Crystals of two elements: calculated volumes per atom

For 9 crystals of two elements, the table reports volumes per atom as obtained from calculations with PBE+D3(BJ). These calculations were carried out in VASP. Mean atomic masses are fixed by the composition. They do not depend on the calculations.

```
crystal               volume per atom (Å³)  mean atomic mass (u)
HfF4 (P2/c)                          12.27                  50.9
Nb2O5 (C2/m)                         14.03                  38.0
CuCl (CsCl type)                     15.48                  49.5
NaGa4 (I4/mmm)                       19.67                  60.4
Mg2Ge (antifluorite)                 21.13                  40.4
ZrSe3 (P2_1/m)                       23.13                  82.0
CdCl2 (Ibam)                         27.69                  61.1
In2Se3 (P3m1)                        29.62                  93.3
LaTe (rock salt)                     32.75                 133.3
```

Of the crystals listed, LaTe has the largest volume per atom, at 32.75 Å³. The smallest volume per atom belongs to HfF4, at 12.27 Å³. Crystals with a larger volume per atom tend to have a higher mean atomic mass. A counterexample is found in Mg2Ge and HfF4. With 21.13 Å³ against 12.27 Å³, Mg2Ge has the larger volume per atom. With 40.4 u against 50.9 u, its mean atomic mass is still lower than that of HfF4.